I calculated the elastic constant C11, formation energy, elastic constant C13 and Young's modulus of 21 crystals that contain bismuth with MACE-MPA-0. The program used was MACE. The results are collected in the table.

```
crystal       structure  C11 (GPa)  formation energy (eV/atom)  C13 (GPa)  Young's modulus (GPa)
HgSiBiN            P3m1      67.28                       0.442      34.50                  34.62
Mn4Bi3As          P-6m2      89.75                       0.104      48.91                  70.05
In2CdGeBi4        I-42m      39.91                       0.096      27.51                  21.87
InCuSnBi           P3m1      56.57                       0.061      34.08                  28.04
ZnNiBi2           P-3m1      95.64                      −0.027      45.30                  72.59
AlInBiAs           P3m1      46.82                      −0.048      33.37                  29.79
MgGeBiN            P3m1      58.96                      −0.125      19.99                  30.27
Fe3Bi3S8           R-3m      76.42                      −0.222      40.20                  64.36
AlGa5BiAs5         P3m1      92.29                      −0.286      32.77                  66.43
Li6BiAs          P4/mmm      77.73                      −0.589      23.20                  59.18
BaAgBi         P6_3/mmc      68.80                      −0.666      15.40                  48.03
Mg4Bi2O          I4/mmm      76.79                      −0.891      24.56                  66.97
LuYBiP              R3m     101.87                      −1.184      61.08                  83.83
Ba4NaBi3O        I4/mcm      40.75                      −1.253      17.95                  36.73
PbBiSbO6           P312     183.73                      −1.342      45.91                  95.83
CeCu2BiSe2O2       P4mm     129.24                      −1.366      43.84                  68.25
RbBiO2             R-3m     120.69                      −1.409      36.50                  87.71
NaSn2BiO6            R3     206.32                      −1.692      60.77                 146.31
ScIn2BiO6         P-3m1     204.59                      −2.025     101.60                 126.25
Sr2NbBiO6        P4/mmm     189.76                      −2.406      56.20                 128.75
TiAl2BiO6            R3     289.61                      −2.544      73.47                 173.92
```

The elastic constant C11 and the elastic constant C13 seem to rise together. There may be exceptions to this. One exception can be seen when Li6BiAs is compared with InCuSnBi. Li6BiAs has the higher elastic constant C11, 77.73 GPa against 56.57 GPa. But its elastic constant C13 is lower, 23.20 GPa against 34.08 GPa.

A similar elastic constant C11 does not mean a similar elastic constant C13. NaSn2BiO6 and ScIn2BiO6 show this with an elastic constant C11 of 206.32 GPa and 204.59 GPa, but an elastic constant C13 of 60.77 GPa and 101.60 GPa. The elastic constant C13 ranges from 15.40 GPa for BaAgBi to 101.60 GPa for ScIn2BiO6.